This brief covers 10 films with (010) faces. For each, it gives work function, density of states near the Fermi level and mean nearest-neighbour distance. The values come from revPBE calculations run in SIESTA 5.4.2.

\begin{tabular}{lrrrrr}
\hline
crystal & crystal structure & film & work function (eV) & DOS within 0.2 eV of the Fermi level (states/eV per atom) & mean nearest-neighbour distance (Å) \\
\hline
Ti3Sn3S2O10(010) & – & 10 Å, S at the surface & 5.563 & 0.13 & 2.06 \\
TcO2(010) & P2\_1/c & 9.5 Å & 5.470 & 0.55 & 1.95 \\
Ti3Sn3Se2O10(010) & – & 10 Å, Se at the surface & 5.455 & 0.18 & 2.07 \\
TaNb2W2Mo(010) & – & 9 Å, Ta at the surface & 4.246 & 0.83 & 2.74 \\
Cu2AgSn(010) & P2\_1/m & 4.5 Å & 4.163 & 0.58 & 2.71 \\
NbWMo(010) & – & 9 Å, Mo at the surface & 4.121 & 0.85 & 2.74 \\
Nb2W2MoSi(010) & – & 9 Å, Si at the surface & 4.049 & 0.78 & 2.70 \\
TiMo(010) & Cmmm & 9.2 Å & 4.006 & 1.26 & 2.70 \\
Nb2CoW2Mo(010) & – & 9 Å, Co at the surface & 3.848 & 1.01 & 2.67 \\
TiSi(010) & Cmmm & 6.2 Å & 3.187 & 0.75 & 2.65 \\
\hline
\end{tabular}

Sorting by work function roughly reverses the order by density of states near the Fermi level. The crystals with a larger work function mostly show a lower density of states near the Fermi level. Compare NbWMo(010) with TiSi(010). The work function of NbWMo(010) is larger, at 4.121 eV against 3.187 eV. The density of states near the Fermi level of NbWMo(010) is higher, at 0.85 states/eV per atom against 0.75 states/eV per atom. This breaks the trend. Split the table by whether the crystals contain oxygen. The 3 that do average 5.496 eV in work function. The rest average 3.946 eV.